We used SevenNet 0.13.0 with SevenNet-l3i5 to calculate the Young's modulus, maximum zone-centre phonon frequency without LO shift and Debye temperature of 13 crystals that contain gold. The table shows the values.

```json
[
  {"crystal": "NaAu7O4 (C2/m)", "Young's modulus (GPa)": 21, "max. phonon at Γ, no LO shift (cm⁻¹)": 554.23, "elastic Debye temperature (K)": 104.7},
  {"crystal": "Cu4AgAu3Sn4 (Amm2)", "Young's modulus (GPa)": 48, "max. phonon at Γ, no LO shift (cm⁻¹)": 178.52, "elastic Debye temperature (K)": 161.5},
  {"crystal": "CoAu2Rh (C2/m)", "Young's modulus (GPa)": 111, "max. phonon at Γ, no LO shift (cm⁻¹)": 212.56, "elastic Debye temperature (K)": 220.7},
  {"crystal": "Cu7Au (P-6m2)", "Young's modulus (GPa)": 90, "max. phonon at Γ, no LO shift (cm⁻¹)": 232.79, "elastic Debye temperature (K)": 252.4},
  {"crystal": "Au3AsSe3 (R3c)", "Young's modulus (GPa)": 26, "max. phonon at Γ, no LO shift (cm⁻¹)": 236.41, "elastic Debye temperature (K)": 121.5},
  {"crystal": "AuPd2Sn (Ama2)", "Young's modulus (GPa)": 47, "max. phonon at Γ, no LO shift (cm⁻¹)": 157.33, "elastic Debye temperature (K)": 148.8},
  {"crystal": "Zr4Ti4Ag3Au (I4mm)", "Young's modulus (GPa)": 87, "max. phonon at Γ, no LO shift (cm⁻¹)": 220.23, "elastic Debye temperature (K)": 253.2},
  {"crystal": "Cu5AuSn6 (C2/m)", "Young's modulus (GPa)": 49, "max. phonon at Γ, no LO shift (cm⁻¹)": 200.56, "elastic Debye temperature (K)": 179.3},
  {"crystal": "NaSr2AuO4 (P4/mmm)", "Young's modulus (GPa)": 100, "max. phonon at Γ, no LO shift (cm⁻¹)": 595.49, "elastic Debye temperature (K)": 336.2},
  {"crystal": "CoNiAu2Sn4 (C2/m)", "Young's modulus (GPa)": 67, "max. phonon at Γ, no LO shift (cm⁻¹)": 199.44, "elastic Debye temperature (K)": 191.1},
  {"crystal": "InCoAu2 (P3m1)", "Young's modulus (GPa)": 34, "max. phonon at Γ, no LO shift (cm⁻¹)": 202.67, "elastic Debye temperature (K)": 121.6},
  {"crystal": "InNiAg2Au (R3m)", "Young's modulus (GPa)": 49, "max. phonon at Γ, no LO shift (cm⁻¹)": 212.23, "elastic Debye temperature (K)": 162.2},
  {"crystal": "LaAlAu (P6_3/mmc)", "Young's modulus (GPa)": 53, "max. phonon at Γ, no LO shift (cm⁻¹)": 227.08, "elastic Debye temperature (K)": 178.2}
]
```

The Young's modulus tends to be higher in crystals whose Debye temperature is higher. Zr4Ti4Ag3Au and CoAu2Rh go against this tendency. The Debye temperature of Zr4Ti4Ag3Au is higher (253.2 K against 220.7 K), yet its Young's modulus is lower (87 GPa against 111 GPa).